What follows is a table of mean nearest-neighbour distance and surface energy for 10 films with (11-20) faces, computed with PET-OMat-S in UPET.

| crystal | crystal structure | film | mean nearest-neighbour distance (Å) | surface energy (J/m²) |
|---|---|---|---|---|
| Mn2TeS(11-20) | R3m | 8.3 Å | 2.4609 | 0.28 |
| FeNi(11-20) | WC type | 5.0 Å | 2.4276 | 2.34 |
| Cd2SeS(11-20) | P3m1 | 4.3 Å | 2.5209 | 0.22 |
| SiGe2Pb(11-20) | R3m | 6.3 Å | 2.4894 | 0.43 |
| AlGa4P5(11-20) | R3m | 5.8 Å | 2.3565 | 0.82 |
| Ni2BiAs(11-20) | P-6m2 | 3.8 Å | 2.3910 | 0.40 |
| LiNbO3(11-20) | R3c | 7.7 Å | 1.8975 | 1.01 |
| GaAs(11-20) | NiAs type | 3.8 Å | 2.6174 | 0.14 |
| Al6Ni2CuPt(11-20) | P3m1 | 8.2 Å | 2.4402 | 1.41 |
| ZnHg2SeS2(11-20) | P3m1 | 6.2 Å | 2.4487 | 0.18 |

The surface energy is highest for FeNi(11-20) (2.34 J/m²) and lowest for GaAs(11-20) (0.14 J/m²). On the whole, the mean nearest-neighbour distance goes down as the surface energy goes up: where the surface energy is higher, the mean nearest-neighbour distance is mostly smaller. Compare FeNi(11-20) with AlGa4P5(11-20): the surface energy is 2.34 J/m² for FeNi(11-20) and 0.82 J/m² for AlGa4P5(11-20), so FeNi(11-20) has the higher surface energy. Even so, its mean nearest-neighbour distance of 2.4276 Å is larger than the 2.3565 Å of AlGa4P5(11-20). The same kind of exception shows up for SiGe2Pb(11-20) and ZnHg2SeS2(11-20). Going by surface energy, SiGe2Pb(11-20) is ahead with 0.43 J/m² to 0.18 J/m², and still its mean nearest-neighbour distance of 2.4894 Å is larger than the 2.4487 Å we get for ZnHg2SeS2(11-20).